**A comparison of maximum atomic spin moment and volume per atom across crystals that contain platinum**

Calculations with PBE in SIESTA provide the maximum atomic spin moment and volume per atom of 7 crystals that contain platinum, which are set out in the table below.

| crystal | structure | max. spin moment of an atom (μB) | volume per atom (Å³) |
|---|---|---|---|
| MnPtF6 | R-3 | 4.4 | 13.895 |
| FeCoNiPt | P2/m | 2.9 | 12.588 |
| Fe2CoPt | Cmmm | 2.8 | 12.904 |
| LaFePtSn2 | I-4m2 | 2.7 | 23.230 |
| Co2PtRh | P3m1 | 2.0 | 13.219 |
| CoNiCuPt | Pmmm | 1.9 | 12.558 |
| NiCuPt | half-Heusler | 0.7 | 14.922 |

The largest maximum atomic spin moment in the table is found for MnPtF6, namely 4.4 μB, and the smallest for NiCuPt, namely 0.7 μB. The volume per atom offers little guidance as to the maximum atomic spin moment here, since the two show no clear connection across the table. The densities obtained here are likely to be slightly too low, since PBE usually gives volumes slightly larger than measured.